This page collects 7 crystals that contain oxygen together with their elastic constant C11, volume per atom, minimum direct gap and elastic constant C12, which we calculated with PBE+U+D3(BJ) using the unnamed plane-wave code.

```
crystal    structure  C11 (GPa)  volume per atom (Å³)  minimum direct gap (eV)  C12 (GPa)
Na3AgO2         R-3m         56                19.371                    1.634      36.57
Cu3AgO2         R-3m         92                14.192                    0.292      65.95
AlInCu2O4      P-3m1        194                12.010                    1.904      81.27
AgAu3O2         R-3m         89                17.721                    1.098      58.86
GaInCu2O4      P-3m1        181                12.610                    1.587      80.01
ScInCu2O4      P-3m1        190                13.412                    1.927      69.01
Mg5ZnO6       P4/mmm        329                 9.425                    3.724      59.02
```

The elastic constant C11 and the volume per atom broadly move in opposite directions here, with a higher elastic constant C11 typically paired with a smaller volume per atom. One exception to this is ScInCu2O4, which has a higher elastic constant C11 than GaInCu2O4 (190 GPa against 181 GPa), yet its volume per atom of 13.412 Å³ is larger than the 12.610 Å³ of GaInCu2O4.

It should be kept in mind that some of these crystals exist only on paper, and calculations like these cannot show whether they can be made.